Table lists 13 crystals of space group I4mm with densities of states near the Fermi level, calculated with PBE in VASP 6.6.1. Input structures: relaxed with PBEsol. Note on mean atomic mass: derived from the formula only.

```
crystal,mean atomic mass (u),DOS within 0.2 eV of the Fermi level (states/eV per atom)
TaWMo,154,0.38
Ta2WMo2,148,0.50
ZrHfCu,111,0.54
WSiGe,95,0.15
TiPbTeO2,83,0.28
BaTiTeO2,69,0.30
MoSiGe,66,0.12
BaSrRuO4,56,0.49
NbWO5,51,0.27
Al3NiRu,48,0.31
SrCaRuO4,42,0.45
Ti2NbCN2,38,0.32
SrCaVO4,35,0.31
```

The highest density of states near the Fermi level belongs to ZrHfCu (0.54 states/eV per atom) and the lowest to MoSiGe (0.12 states/eV per atom). The table gives no clear link between mean atomic mass and density of states near the Fermi level.